Films with (100) faces: maximum atomic spin moment and density of states near the Fermi level

The maximum atomic spin moment and density of states near the Fermi level shown for these 7 films with (100) faces come from PBEsol calculations run in GPAW.

| crystal | crystal structure | film | max. spin moment of an atom (μB) | DOS within 0.2 eV of the Fermi level (states/eV per atom) |
|---|---|---|---|---|
| CoCu(100) | C2/m | 4.0 Å | 1.7 | 0.9 |
| Co6Pd(100) | C2/m | 3.9 Å | 2.0 | 1.3 |
| Mn3AsP2(100) | – | 8 Å, As at the surface | 2.3 | 0.8 |
| MnCoTeC(100) | Pmn2_1 | 4.4 Å | 2.4 | 0.8 |
| MnAlGe(100) | – | 8 Å, Mn at the surface | 2.5 | 0.7 |
| Mn2CuSn(100) | Ama2 | 8.6 Å | 3.2 | 0.8 |
| Mn2Cu3(100) | C2/m | 3.7 Å | 3.7 | 0.7 |

Of the crystals listed, Mn2Cu3(100) has the largest maximum atomic spin moment, at 3.7 μB, and CoCu(100) the smallest, at 1.7 μB. As a rule, the density of states near the Fermi level is lower where the maximum atomic spin moment is larger, with some exceptions.

Co6Pd(100) runs against this: its maximum atomic spin moment is larger than that of CoCu(100) (2.0 μB against 1.7 μB), yet its density of states near the Fermi level is higher (1.3 states/eV per atom against 0.9 states/eV per atom). A mean maximum atomic spin moment of 2.0 μB holds for the 3 crystals that contain cobalt, and one of 2.9 μB for the others.